Calculated electron affinity, ionisation energy and mean nearest-neighbour distance of sheets that contain vanadium

For 7 sheets that contain vanadium, the table gives the electron affinity, ionisation energy and mean nearest-neighbour distance, all calculated in VASP 6.6.1 at the r2SCAN level.

| crystal | electron affinity (eV) | ionisation energy (eV) | mean nearest-neighbour distance (Å) |
|---|---|---|---|
| VCl3 | 6.1 | 6.63 | 2.3795 |
| VSeS | 5.5 | 6.05 | 2.4029 |
| VS2 | 5.7 | 5.76 | 2.3455 |
| VBrO | 5.3 | 5.55 | 2.1545 |
| VReSe4 | 4.3 | 5.35 | 2.4764 |
| VTe2 | 5.0 | 5.32 | 2.7256 |
| VReTe4 | 4.2 | 4.90 | 2.6810 |

Among these, VCl3 has the largest electron affinity (6.1 eV) and VReTe4 has the smallest electron affinity (4.2 eV). Crystals with a larger electron affinity tend to have a higher ionisation energy as well. VS2 and VSeS go against the trend. With 5.7 eV against 5.5 eV, VS2 has the larger electron affinity, yet its ionisation energy of 5.76 eV is lower than the 6.05 eV of VSeS.